## How crystals of three elements compare in elastic constant C11, transverse speed of sound and volume per atom

For 10 crystals of three elements, we calculated the elastic constant C11, transverse speed of sound and volume per atom. The calculations used PET-OMat-S+D3(BJ) and were carried out in UPET. No calculation was needed for the mean atomic mass. The chemical formula fixes it.

| crystal | structure | C11 (GPa) | transverse speed of sound (km/s) | volume per atom (Å³) | mean atomic mass (u) |
|---|---|---|---|---|---|
| Au3SbS3 | R3c | 65 | 1.38 | 21.39 | 115.5 |
| ZrPtSi | half-Heusler | 234 | 2.65 | 18.61 | 104.8 |
| AlInSe3 | R3c | 117 | 2.23 | 22.73 | 75.7 |
| B2SbAs | P3m1 | 252 | 4.11 | 15.77 | 54.6 |
| ZnCdO2 | P3m1 | 138 | 2.02 | 14.27 | 52.4 |
| Hf3Si3N8 | R3 | 238 | 3.28 | 11.56 | 52.3 |
| LuHO2 | Pa-3 | 237 | 2.74 | 9.91 | 52.0 |
| InAlN2 | P3m1 | 262 | 3.84 | 12.96 | 42.5 |
| Zn2BeS3 | R3m | 133 | 3.25 | 17.60 | 39.3 |
| B4AsP3 | R3m | 355 | 6.26 | 11.94 | 26.4 |

As a rule, the elastic constant C11 is higher where the transverse speed of sound is higher. The tendency does not hold for Zn2BeS3 and ZrPtSi. Of the two, Zn2BeS3 has the higher transverse speed of sound, at 3.25 km/s compared with 2.65 km/s. But its elastic constant C11 of 133 GPa is lower than the 234 GPa of ZrPtSi. The transverse speed of sound is highest for B4AsP3 (6.26 km/s) and lowest for Au3SbS3 (1.38 km/s).